For this table we took 12 crystals that contain bismuth and ran PBE calculations in VASP to get their bulk modulus, density and volume per atom. Unlike the other columns, the mean atomic mass needed no calculation, since the formula fixed it. With PBE, volumes tend to come out a little larger than measured, which makes densities a little too low.

| crystal | bulk modulus (GPa) | mean atomic mass (u) | density (g/cm³) | volume per atom (Å³) |
|---|---|---|---|---|
| K3Bi (P6_3/mmc) | 10 | 82 | 2.903 | 46.66 |
| CsBi2 (cubic Laves) | 28 | 184 | 7.724 | 39.48 |
| AlGaBi2 (P-4m2) | 37 | 129 | 6.382 | 33.48 |
| AlInBiAs (R3m) | 43 | 106 | 5.643 | 31.32 |
| Na6BiAs (P-6m2) | 20 | 53 | 3.072 | 28.51 |
| Ca4BiAsO (I4mm) | 47 | 66 | 4.305 | 25.36 |
| Y2Pt2BiSb (R3m) | 93 | 150 | 10.010 | 24.85 |
| NbBi (I4_1md) | 109 | 151 | 10.770 | 23.27 |
| AlBBiAs (P3m1) | 67 | 80 | 5.937 | 22.49 |
| NaBiF4 (R-3m) | 45 | 51 | 5.433 | 15.69 |
| Na6BiSbO8 (P2) | 63 | 37 | 4.686 | 13.21 |
| BiVO4 (Cmmm) | 150 | 54 | 6.824 | 13.14 |

When we lined up bulk modulus against volume per atom, the crystals with a higher bulk modulus mostly had a smaller volume per atom, though not in every case. Y2Pt2BiSb and NaBiF4 were among the cases that broke the trend. With 93 GPa, Y2Pt2BiSb had a bulk modulus that was higher than the 45 GPa of NaBiF4, and still its volume per atom of 24.85 Å³ was larger than the 15.69 Å³ of NaBiF4. Looking down the bulk modulus column, BiVO4 came out on top with 150 GPa, while K3Bi was at the other end with 10 GPa.